# Calculated mean nearest-neighbour distance and Young's modulus of crystals that contain tellurium

Using PET-MAD-S 1.6+D3(BJ) in UPET, we calculated the mean nearest-neighbour distance and Young's modulus of 7 crystals that contain tellurium, and the results are collected in the table below.

| crystal | mean nearest-neighbour distance (Å) | Young's modulus (GPa) |
|---|---|---|
| MoTeSe (Pmn2_1) | 2.5984 | 43.3 |
| Mg3Cd3Te5S (P31m) | 2.6707 | 37.7 |
| Mo4Te3Se5 (P3m1) | 2.5798 | 71.9 |
| CdTe (zinc blende) | 2.8196 | 29.4 |
| GaIn3TeSe3 (Pm) | 2.6018 | 39.5 |
| Mo4Te3S5 (Pm) | 2.4834 | 73.7 |
| CdHg4Te5 (R3m) | 2.8248 | 25.8 |

Sorting the crystals by Young's modulus puts them in exactly the reverse of their order by mean nearest-neighbour distance, with no exceptions.